Table of minimum direct gaps for crystals that contain boron

This section reports minimum direct gaps of 11 crystals that contain boron, computed with r2SCAN in Quantum ESPRESSO 7.5. Geometry relaxation had been carried out with rev-vdW-DF2 and was not repeated here. The column of mean atomic mass is included for reference and is determined by composition alone.

```
crystal    structure  mean atomic mass (u)  minimum direct gap (eV)
BN       zinc blende                 12.41                      9.5
BN         rock salt                 12.41                      6.5
BN              Fmm2                 12.41                      5.2
BN         NiAs type                 12.41                      5.4
BN          wurtzite                 12.41                      8.9
Al3B5N8         Imm2                 15.44                      2.8
AlBN2           P3m1                 16.45                      3.4
AlBN2          P-6m2                 16.45                      2.9
AlBN2           Pmmn                 16.45                      4.1
AlBN2           Pmma                 16.45                      3.0
ScBN2           P3m1                 20.95                      2.7
```

A larger minimum direct gap mostly goes with a lower mean atomic mass in this set. The tendency does not hold for AlBN2 (P3m1) compared with Al3B5N8. With a larger minimum direct gap (3.4 eV, against 2.8 eV for Al3B5N8), AlBN2 (P3m1) has a higher mean atomic mass, 16.45 u against 15.44 u. BN (zinc blende) has the largest minimum direct gap in this set (9.5 eV). The smallest value is that of ScBN2 (2.7 eV).